# Progress table: work function and density of states near the Fermi level of films with (010) faces that contain silicon

Below are the work function and density of states near the Fermi level for 9 films with (010) faces that contain silicon. I obtained every value from LDA calculations run in VASP 6.6.1. The crystal structures used here had already been relaxed with PBE before I ran these calculations.

| crystal | crystal structure | film | work function (eV) | DOS within 0.2 eV of the Fermi level (states/eV per atom) |
|---|---|---|---|---|
| CoCuSiGe(010) | Pmn2_1 | 11.3 Å | 4.99 | 0.61 |
| MoSiGe(010) | P2_1/m | 6.8 Å | 4.82 | 0.38 |
| TiSi(010) | Pnma | 5.5 Å | 4.35 | 0.64 |
| WSiGe(010) | Pmmn | 12.1 Å | 4.69 | 0.66 |
| WMoSi4(010) | Pmmn | 15.7 Å | 4.65 | 0.33 |
| CoNiSi2(010) | Pmc2_1 | 11.7 Å | 4.49 | 0.51 |
| NiPdSi2(010) | Pmc2_1 | 11.9 Å | 4.62 | 0.47 |
| HfTiSiC(010) | Pmc2_1 | 9.6 Å | 4.19 | 0.50 |
| ZrTiSi2(010) | Pmc2_1 | 15.5 Å | 3.98 | 0.65 |

Of the crystals in the table, CoCuSiGe(010) has the largest work function (4.99 eV) and ZrTiSi2(010) the smallest work function (3.98 eV). As far as these results go, there is no clear link between density of states near the Fermi level and work function.